**Calculated density of states near the Fermi level, work function, maximum atomic spin moment and surface energy of films that contain manganese**

All values below come from PBEsol calculations in VASP 6.6.1 and give the density of states near the Fermi level, work function, maximum atomic spin moment and surface energy of 15 films that contain manganese.

| crystal | crystal structure | film | DOS within 0.2 eV of the Fermi level (states/eV per atom) | work function (eV) | max. spin moment of an atom (μB) | surface energy (J/m²) |
|---|---|---|---|---|---|---|
| Mn2Fe3(001) | Fmmm | 9.9 Å | 1.4 | 5.0 | 2.22 | 2.95 |
| MnNi3(311) | Cu3Au type | 4.2 Å | 1.2 | 4.8 | 3.70 | 2.72 |
| MnFe2(001) | Fmmm | 17.8 Å | 1.2 | 5.0 | 2.20 | 2.91 |
| MnFe3(110) | P4/mmm | 7.8 Å | 1.2 | 5.0 | 2.46 | 3.00 |
| MnRh(110) | CsCl type | 10.6 Å | 1.1 | 4.6 | 3.74 | 2.27 |
| NbMnP(010) | Pnma | 7.1 Å | 0.9 | 4.4 | 2.76 | 2.87 |
| MnAl(101) | P4/mmm | 8.5 Å | 0.8 | 4.7 | 2.70 | 2.01 |
| YMnAl(100) | P4/nmm | 6.3 Å | 0.8 | 3.5 | 2.50 | 1.45 |
| Mn3As2(010) | C2/m | 3.5 Å | 0.7 | 4.4 | 3.15 | 1.29 |
| MnCoSi(010) | Pnma | 7.2 Å | 0.7 | 4.8 | 3.29 | 2.72 |
| MnSe(001) | rock salt | 10.5 Å | 0.6 | 4.2 | 4.12 | 0.40 |
| Mn2BiAs(11-20) | P-6m2 | 7.6 Å | 0.6 | 4.4 | 3.25 | 0.96 |
| Mn2TeSe(11-20) | R3m | 8.5 Å | 0.5 | 4.8 | 4.33 | 0.39 |
| MnAu2(001) | I4/mmm | 17.4 Å | 0.4 | 5.0 | 3.91 | 1.63 |
| MnAu4(110) | I4/m | 4.6 Å | 0.3 | 5.0 | 3.94 | 1.32 |

Of all entries, Mn2TeSe(11-20) shows the lowest surface energy, 0.39 J/m², and MnFe3(110) the highest surface energy, 3.00 J/m². Across the table, surface energies and densities of states near the Fermi level mostly rise together. Not every pair follows the rule. The surface energy of MnAu2(001) is higher than that of Mn3As2(010), 1.63 J/m² against 1.29 J/m², yet its density of states near the Fermi level, 0.4 states/eV per atom, is lower than that of Mn3As2(010), 0.7 states/eV per atom. Another case: MnAu4(110) shows a higher surface energy than MnSe(001) does (1.32 J/m² and 0.40 J/m²), and still its density of states near the Fermi level, at 0.3 states/eV per atom, is lower than the 0.6 states/eV per atom of MnSe(001). The mean surface energy is 2.95 J/m² for the 3 crystals that contain iron and 1.67 J/m² for all others.